## Work function and density of states near the Fermi level for films with (110) faces

For 18 films with (110) faces, the table reports work function and density of states near the Fermi level. All entries come from PBE calculations run in SIESTA. Geometries come from an earlier relaxation with PBEsol.

```
crystal         crystal structure    film  work function (eV)  DOS within 0.2 eV of the Fermi level (states/eV per atom)
NiPt(110)                  P4/mmm   9.5 Å               5.046                                                      2.195
Ni(110)                       fcc   4.9 Å               4.153                                                      2.046
Ti(110)                       fcc   5.7 Å               2.646                                                      1.853
ZnCoRuGe(110)               F-43m   4.1 Å               4.391                                                      1.730
TiNb(110)                I4_1/amd   6.8 Å               3.966                                                      1.580
Ti2Al3Co(110)                P4mm   4.1 Å               3.702                                                      1.155
LaAu(110)               CsCl type  15.8 Å               2.096                                                      0.941
TiZnPd2(110)               P4/mmm   6.8 Å               4.098                                                      0.876
Fe2NiPt(110)                 Pmmm   6.3 Å               4.875                                                      0.815
ZrNi(110)                    Cmcm   9.3 Å               2.446                                                      0.798
TiNbSi4(110)                 F222   4.1 Å               3.884                                                      0.778
YRh(110)                CsCl type   9.6 Å               3.022                                                      0.652
AlNi(110)               CsCl type  12.1 Å               4.570                                                      0.475
TiSiGe(110)                  F222   4.2 Å               3.544                                                      0.471
AlPt(110)               CsCl type  13.0 Å               4.662                                                      0.344
SrAg2(110)                   Imma   4.0 Å               2.276                                                      0.313
Ti2SnBrN3(110)             P4/mmm   6.5 Å               4.681                                                      0.311
NiSi2(110)               fluorite  11.5 Å               4.511                                                      0.252
```

Comparing work function with density of states near the Fermi level across the entries reveals no clear pattern. Of the entries, 3 contain platinum. Their mean work function is 4.861 eV, against 3.599 eV for the remainder. For Ni(110) and TiZnPd2(110), the work function hardly differs (4.153 eV against 4.098 eV), while the density of states near the Fermi level does (2.046 states/eV per atom against 0.876 states/eV per atom). At 5.046 eV, the work function of NiPt(110) is the largest listed. LaAu(110) sits at the other end with 2.096 eV.